The table lists the volume per atom and density of 10 crystals that contain hafnium, calculated with r2SCAN+D3(BJ) in VASP 6.6.1.

```
crystal    structure  volume per atom (Å³)  density (g/cm³)
HfTaTe4         P2/m                 28.58              8.4
HfNbTe4         P2/m                 28.31              7.6
HfWSe2S2        P3m1                 21.17              7.6
ZrHf4Se10      P-3m1                 25.17              7.0
Hf3TiSe8        C2/m                 24.29              6.9
HfTe5           Cmcm                 33.43              6.8
HfSeS           C2/m                 23.80              6.7
HfSnTe3S          Pm                 30.61              6.4
HfSnTe2S2       P2/m                 27.95              6.1
Hf2TiS6         C2/m                 21.15              5.2
```

The volume per atom is largest for HfTe5 (33.43 Å³) and smallest for Hf2TiS6 (21.15 Å³). Sorted by volume per atom, the crystals show no systematic order in density. In formula form: density in g/cm³ = 1.6605 × (mean atomic mass in u) / (volume per atom in Å³).